**Crystals of space group P3m1: maximum zone-centre phonon frequency without LO shift, volume per atom and minimum optical phonon frequency**

The table lists 9 crystals of space group P3m1 with their maximum zone-centre phonon frequency without LO shift, volume per atom and minimum optical phonon frequency, calculated with CHGNet 0.3.0 in the chgnet package. The mean atomic mass requires no calculation beyond the formula.

| crystal | max. phonon at Γ, no LO shift (cm⁻¹) | volume per atom (Å³) | min. optical phonon at Γ (cm⁻¹) | mean atomic mass (u) |
|---|---|---|---|---|
| SiC2 | 999.84 | 8.7 | 181.78 | 17.37 |
| CsYWMoO8 | 928.73 | 22.8 | 23.98 | 52.47 |
| Si3C | 679.22 | 14.1 | 137.61 | 24.07 |
| ZrHfTiO6 | 624.88 | 10.6 | −162.99 | 45.95 |
| MgZn2O3 | 551.39 | 12.4 | 53.42 | 33.84 |
| MgZn4CdO6 | 536.48 | 13.1 | 37.78 | 41.19 |
| Mg2Co3HgO6 | 448.04 | 10.9 | −58.13 | 43.50 |
| Si3Ge5 | 339.18 | 22.5 | 25.25 | 55.93 |
| GaInSb2 | 142.64 | 33.2 | 24.91 | 107.02 |

The volume per atom and the mean atomic mass tend to increase together. Against the tendency, the mean atomic mass of Si3C is lower than that of ZrHfTiO6 (24.07 u against 45.95 u), although Si3C has the larger volume per atom (14.1 Å³ against 10.6 Å³). A negative value in the phonon frequency table is to be read as an imaginary frequency. This means the structure is not stable as given.